Point defects in crystals that contain arsenic: distance to the site's neighbours and change in volume per atom

For 13 point defects in crystals that contain arsenic, distance to the site's neighbours and change in volume per atom were calculated with MACE-MPA-0 using MACE 0.3.16. The results are given below.

```
crystal       crystal structure                      defect  mean distance to neighbours (Å)  change in volume (%)
Al5GaAs2P4                   Cm                       25% C                             2.06                 -7.39
NiAsSe                    P2_13   N-doped, cell of 24 atoms                             2.18                 -2.97
AlGa5As6                     Pm  Si-doped, cell of 24 atoms                             2.43                 -1.16
Al2InAs3                   C222   P-doped, cell of 24 atoms                             2.45                 -1.01
GaInAsP                     R3m  Ge-doped, cell of 28 atoms                             2.45                 -1.59
Al3InAs4                  P-43m  Si-doped, cell of 32 atoms                             2.47                  0.28
Fe2As                    P4/nmm                    12.5% Ge                             2.49                 -0.09
AlAs                   wurtzite                    5.56% Ge                             2.49                 -0.61
Ga2AsP                    P-4m2   S-doped, cell of 32 atoms                             2.50                  0.13
AlGaIn4As2P4               C222  Si-doped, cell of 24 atoms                             2.56                 -0.53
Na3AsSe3                    R3c  Sn-doped, cell of 28 atoms                             2.66                  1.32
AlIn3Sb3As                 Pmmm                    8.33% Cd                             3.08                 -0.17
NaScAg2As2                P-62m  Zr-doped, cell of 36 atoms                             3.23                 -0.03
```

Of all entries, Sn-doped Na3AsSe3 shows the largest change in volume per atom (1.32 %) and Al5GaAs2P4 with 25% C the smallest (-7.39 %). A larger distance to the site's neighbours mostly goes with a larger change in volume per atom in this table. Compared with Si-doped Al3InAs4, Si-doped AlGaIn4As2P4 has a larger distance to the site's neighbours (2.56 Å against 2.47 Å) but a smaller change in volume per atom (-0.53 % against 0.28 %), contrary to the tendency. Likewise, AlIn3Sb3As with 8.33% Cd has a larger distance to the site's neighbours than S-doped Ga2AsP (3.08 Å against 2.50 Å) and yet a change in volume per atom that is smaller (-0.17 % against 0.13 %).